In this experiment 8 crystals of space group P4/mbm that contain oxygen were calculated with PBE in Quantum ESPRESSO, and their band gaps are set out below. The structures used here come from an earlier relaxation carried out with PBEsol. The mean atomic mass is not a calculated result. It follows directly from the chemical formula.

```
crystal    mean atomic mass (u)  band gap (eV)
ReWO6                        58           0.00
Sr2ZrHfO6                    54           3.98
Sr2NbRuO6                    47           0.00
Sr2GaSbO6                    46           0.92
Sr2HfSnO6                    57           3.02
NaTaO3                       50           2.42
LiTaO3                       47           2.50
La2AlGaO6                    47           3.58
```

The mean atomic mass and the band gap show no evident connection here.